### Computed formation energy, bulk modulus, volume per atom and shear modulus for a set of crystals that contain tin

Listed: formation energy, bulk modulus, volume per atom and shear modulus of 13 crystals that contain tin. All values were calculated with r2SCAN in the unnamed code.

| crystal | structure | formation energy (eV/atom) | bulk modulus (GPa) | volume per atom (Å³) | shear modulus (GPa) |
|---|---|---|---|---|---|
| LiPd2Sn | Heusler | -0.647 | 119.2 | 15.590 | 26 |
| GeSn5N8 | I-4 | 0.192 | 104.0 | 14.252 | 52 |
| Cu2SiSnP4 | I-4 | -0.114 | 90.4 | 19.314 | 24 |
| TiSnO4 | Pmmm | -2.560 | 220.9 | 11.271 | 108 |
| BaSnO3 | cubic perovskite | -2.464 | 158.4 | 14.102 | 103 |
| Sn2CO6 | C2 | -1.337 | 30.8 | 11.965 | 18 |
| MgSnN2 | P3m1 | -0.371 | 126.5 | 14.033 | 63 |
| Sr3SnO | Pm-3m | -1.702 | 48.8 | 27.256 | 40 |
| Ir3Sn2S2 | R-3m | -0.314 | 131.2 | 18.111 | 67 |
| SnC7 | P-43m | 1.352 | 277.1 | 8.085 | 202 |
| Al4SiSnO10 | Amm2 | -2.869 | 209.7 | 10.064 | 100 |
| MoSn2 | P6_222 | 0.225 | 135.9 | 19.463 | 81 |
| ZrSn3S8 | R-3m | -0.788 | 43.0 | 23.831 | 27 |

No tendency linking the volume per atom to the formation energy can be made out from these values. The formation energy ranges from -2.869 eV/atom for Al4SiSnO10 to 1.352 eV/atom for SnC7.